### Table: minimum direct gap and effective hole mass of crystals of three elements

For 13 crystals of three elements, the table lists minimum direct gap and effective hole mass. These are calculated values, obtained with PBEsol+D3(BJ) in GPAW 26.7.0. The crystal structures themselves come from an earlier relaxation with PBE+D3(BJ). The mean atomic mass isn't a calculated result, of course: it follows directly from the formula.

```
crystal,structure,minimum direct gap (eV),mean atomic mass (u),hole mass (mₑ)
Al3Se2S,Cm,1.3,45.2,0.46
CaB2I8,P-3m1,1.4,97.9,2.60
In2SeS,P-6m2,0.4,85.2,0.15
In2SeS,P6_3mc,0.5,85.2,0.17
ZnSiN2,R3m,0.7,30.4,0.57
Rb5PBr2,P4/mmm,0.6,77.3,1.94
In3Se2S,Cm,0.3,89.1,0.12
Ga4Se3S,Pm,0.9,68.5,0.23
ZnSnO2,P4/nmm,1.4,54.0,0.64
Ga3InS4,P3m1,1.1,56.5,0.34
CdHg3Cl8,P-42m,1.7,83.1,0.88
SbAsI6,R3,1.8,119.8,0.93
CdHg3I8,P-42m,1.2,144.1,0.53
```

The minimum direct gap ranges from 0.3 eV for In3Se2S up to 1.8 eV for SbAsI6. There is a general tendency for the minimum direct gap to be larger where the effective hole mass is larger. Take Rb5PBr2 and Al3Se2S, which do not fit: the effective hole mass of Rb5PBr2 is larger (1.94 mₑ, against 0.46 mₑ for Al3Se2S), whilst its minimum direct gap is smaller (0.6 eV, against 1.3 eV). Averaged over the 4 crystals that contain indium, the minimum direct gap is 0.6 eV. For the others it is 1.2 eV.